# Calculated mean nearest-neighbour distance, ionisation energy and effective electron mass for sheets that contain fluorine

The table lists the mean nearest-neighbour distance, ionisation energy and effective electron mass of 7 sheets that contain fluorine, all calculated with PBEsol in VASP 6.6.1.

\begin{tabular}{lrrr}
\hline
crystal & mean nearest-neighbour distance (Å) & ionisation energy (eV) & electron mass (mₑ) \\
\hline
ZnCdF4 & 2.08 & 8.736 & 0.6 \\
CdF2 & 2.25 & 8.760 & 0.5 \\
PbIF & 2.80 & 6.522 & 0.3 \\
SrBiO2F & 2.26 & 4.766 & 0.2 \\
SrBiTe2F & 2.76 & 5.281 & 0.1 \\
SrBiSe2F & 2.63 & 5.236 & 0.1 \\
SrBiS2F & 2.54 & 5.164 & 0.1 \\
\hline
\end{tabular}

CdF2 reaches the highest ionisation energy in the table (8.760 eV), while SrBiO2F has the lowest (4.766 eV). The table shows a tendency for the ionisation energy to rise along with the effective electron mass. SrBiO2F and SrBiTe2F go against this tendency. SrBiO2F has the larger effective electron mass (0.2 mₑ against 0.1 mₑ), yet its ionisation energy, 4.766 eV, is lower than that of SrBiTe2F, 5.281 eV.